Transverse speed of sound, elastic constant C44 and estimated Vickers hardness for a set of crystals that contain aluminium

This table holds 12 crystals that contain aluminium. The transverse speed of sound, elastic constant C44 and estimated Vickers hardness shown for each were calculated with MACE-MPA-0 in MACE 0.3.16.

| crystal | structure | transverse speed of sound (km/s) | C44 (GPa) | estimated Vickers hardness (GPa) |
|---|---|---|---|---|
| AlGa2Sb3 | P3m1 | 2.28 | 22 | 3.86 |
| AlIn4As3P2 | R3m | 2.29 | 21 | 3.77 |
| AlAs | zinc blende | 3.12 | 49 | 5.33 |
| Al2Ga3InP3N3 | P31m | 3.21 | 41 | 6.90 |
| AlInP2 | R3m | 3.21 | 32 | 5.60 |
| Al4SbAsP2 | R3m | 3.23 | 31 | 5.15 |
| AlInP2 | P-4m2 | 3.32 | 52 | 5.98 |
| Al4As3P | I-42m | 3.40 | 52 | 5.82 |
| AlGaPN | R3m | 3.40 | 40 | 6.47 |
| Al8AsP7 | R3 | 3.85 | 39 | 6.01 |
| Al3AsP2 | I-4m2 | 3.87 | 58 | 6.35 |
| AlGa5N6 | R3 | 4.31 | 85 | 15.50 |

- A higher estimated Vickers hardness tends to come with a higher transverse speed of sound here, although the pattern is not strict.
- There are exceptions, such as Al2Ga3InP3N3 and Al4As3P: Al2Ga3InP3N3 has the higher estimated Vickers hardness (6.90 GPa against 5.82 GPa), yet its transverse speed of sound is lower (3.21 km/s against 3.40 km/s).
- If I take only the 3 crystals that contain nitrogen, the mean estimated Vickers hardness is 9.62 GPa. Without them it is 5.32 GPa.
- Of all entries, AlGa5N6 has the highest estimated Vickers hardness, at 15.50 GPa, and AlIn4As3P2 the lowest, at 3.77 GPa.